What follows is a set of 10 point defects in crystals that contain silicon, with the maximum atomic spin moment and maximum gap near the Fermi level of each worked out by calculation with TPSS in VASP. The structures used here come from an earlier relaxation with PBEsol, a different method from the one used for the values.

| crystal | crystal structure | defect | max. spin moment of an atom (μB) | max. gap near the Fermi level (eV) |
|---|---|---|---|---|
| Si3N4 | I-43d | Si vacancy, cell of 27 atoms | 0.46 | 3.180 |
| SiO2 | P2_1 | Si vacancy (site 1 of 2), cell of 35 atoms | 0.77 | 3.807 |
| SiGeSnN4 | Cc | Ga-doped, cell of 28 atoms | 0.13 | 1.690 |
| HfSiO4 | F-43m | Al-doped, cell of 24 atoms | 0.12 | 4.983 |
| ZrHfSi2O8 | I-4m2 | Si vacancy (site 1 of 2), cell of 35 atoms | 0.72 | 3.662 |
| Si3Ge3N8 | Pm | Ge vacancy (site 3 of 3), cell of 27 atoms | 0.71 | 2.432 |
| TiSiC2 | P3m1 | V-doped, cell of 36 atoms | 0.12 | 0.722 |
| Si3GeO8 | P-4 | B-doped, cell of 24 atoms | 0.38 | 4.527 |
| SiC3 | R3m | C vacancy (next to 4 C), −0.75% biaxial strain in the (0001) plane, cell of 27 atoms | 0.31 | 0.355 |
| SiGeSn2O8 | Cmm2 | Sn vacancy (site 1 of 2), cell of 23 atoms | 0.48 | 1.501 |

Knowing the maximum atomic spin moment of a crystal in this table tells one little about its maximum gap near the Fermi level.